## Crystals that contain tin and their calculated formation energy and net spin moment per atom

For 17 crystals that contain tin we calculated the formation energy and net spin moment per atom with PBE in Quantum ESPRESSO 7.5, and the table collects the results. Keep in mind that the mean atomic mass comes from the formula, not from the calculations.

| crystal | structure | formation energy (eV/atom) | mean atomic mass (u) | net moment per atom (μB) |
|---|---|---|---|---|
| Sr4Ti2NbSnO12 | I4/mmm | -2.79 | 42.49 | 0.042 |
| La2CuSnO6 | R-3 | -2.25 | 55.61 | 0.100 |
| Ba2MnSnO6 | P-3m1 | -2.13 | 54.43 | 0.300 |
| ZrRuSnPbO6 | R3m | -1.66 | 61.42 | 0.200 |
| ZrRuSn2O6 | R3m | -1.63 | 52.57 | 0.200 |
| LiFeSnO4 | I-4m2 | -1.56 | 35.07 | 0.000 |
| RuSnPb2O6 | I4/m | -1.08 | 73.02 | 0.204 |
| CuSnO3 | C2/m | -1.07 | 46.05 | 0.199 |
| CoGeSnO4 | Pm | -1.01 | 44.90 | 0.429 |
| Mg3MnNi8Sn4 | Pm-3m | -0.26 | 67.01 | 0.239 |
| MgMn3Ni8Sn4 | Pm-3m | -0.21 | 70.84 | 0.761 |
| Mn6GeSnC2 | P4/mmm | -0.08 | 54.50 | 0.653 |
| FeCu5Sn6 | R-3 | 0.02 | 90.49 | 0.147 |
| MnZnNiSn | P4mm | 0.04 | 74.43 | 0.848 |
| MnGeSn | P4/nmm | 0.08 | 82.09 | 0.943 |
| Mn3Cu3Sn2 | P-3m1 | 0.09 | 74.11 | 1.062 |
| Co2AgSn | F-43m | 0.37 | 86.11 | 0.745 |

The formation energy and the net spin moment per atom mostly go up together here. Where the formation energy is higher, the net spin moment per atom is usually larger too. FeCu5Sn6 and Ba2MnSnO6 go against the trend. FeCu5Sn6 has the higher formation energy of the two (0.02 eV/atom versus -2.13 eV/atom), but its net spin moment per atom of 0.147 μB is smaller than the 0.300 μB we get for Ba2MnSnO6.